For 9 crystals that contain tantalum, the table gives the Young's modulus, elastic constant C11 and density as PET-OMat-S calculations in UPET yield them.

| crystal | Young's modulus (GPa) | C11 (GPa) | density (g/cm³) |
|---|---|---|---|
| Ta3W (P4/mmm) | 114 | 260 | 17.112 |
| Ta2CoW (Heusler) | 238 | 319 | 15.841 |
| Ta2WC3 (P-3m1) | 435 | 554 | 14.670 |
| Ta4VN5 (P-6m2) | 524 | 625 | 13.316 |
| TiTaAlW (P4mm) | 208 | 263 | 10.976 |
| TaCrC2 (P-6) | 270 | 394 | 10.084 |
| TaRuPb2O6 (Fm-3m) | 168 | 290 | 10.045 |
| Ta2Nb3V2C7 (R3m) | 443 | 514 | 9.155 |
| Zr3TaC4 (R-3m) | 418 | 462 | 8.328 |

Ta3W has the lowest elastic constant C11 of the set and Ta4VN5 the highest, with 260 GPa and 625 GPa. The Young's modulus and the elastic constant C11 mostly rise together in this table.

Compare TiTaAlW with TaRuPb2O6: the Young's modulus of TiTaAlW, 208 GPa, exceeds that of TaRuPb2O6, 168 GPa, yet the elastic constant C11 of TiTaAlW, 263 GPa, is lower than the 290 GPa of TaRuPb2O6. Averaged over the 4 crystals that contain carbon, the elastic constant C11 comes to 481 GPa, compared with 351 GPa for the rest.